In the following table, 15 crystals of three elements are compared by their formation energy and density, as calculated with optB88-vdW in CP2K 2026.2. As a quantity determined by the formula, the mean atomic mass is not among the calculated results.

```
crystal   structure  formation energy (eV/atom)  mean atomic mass (u)  density (g/cm³)
ScBN2          Cmm2                      -0.712                  20.9              2.6
LiGaS2        I-42d                      -1.207                  35.2              2.9
SrCaN          P2/m                      -0.833                  47.2              3.0
ZrMoS4           Cm                      -1.245                  52.6              4.3
Si3Pb2C5       P3m1                       0.709                  55.9              6.9
TaSiC2        P-4m2                       0.104                  58.3              7.8
WSiC2          P3m1                       0.205                  59.0              8.3
LaNbS4       I4_1/a                      -1.606                  60.0              4.0
ZrMoC        I4_1md                      -0.368                  66.4              7.4
Ti3TaGe2       I4mm                      -0.461                  78.3              7.9
ZrPbSe3         R3m                      -1.011                 107.1              6.2
Cs2Pt3S4       Fmmm                      -0.872                 108.8              6.7
Pt2BrN        P-4m2                       0.364                 121.0             11.7
Re2TeSe3       P3m1                       0.058                 122.8              9.0
HfTaSi       P4/nmm                      -0.600                 129.2             12.0
```

- Across the table, the mean atomic mass is usually higher where the density is higher.
- Against this tendency, the mean atomic mass of WSiC2 is lower than that of Cs2Pt3S4, 59.0 u as opposed to 108.8 u, even though WSiC2 has the higher density of the two (8.3 g/cm³ as opposed to 6.7 g/cm³).
- Although its atoms are heavier, Cs2Pt3S4 is the less dense of the two, because they take up more room: 27.1 Å³ per atom against 11.8 Å³ for WSiC2.
- A further exception is TaSiC2, whose density of 7.8 g/cm³ is higher than the 6.2 g/cm³ of ZrPbSe3, yet whose mean atomic mass of 58.3 u is lower than that of ZrPbSe3 (107.1 u).
- Despite heavier atoms, ZrPbSe3 is less dense than TaSiC2. Its volume per atom of 28.8 Å³, compared with 12.5 Å³ for TaSiC2, accounts for this, since density is mean atomic mass over volume per atom.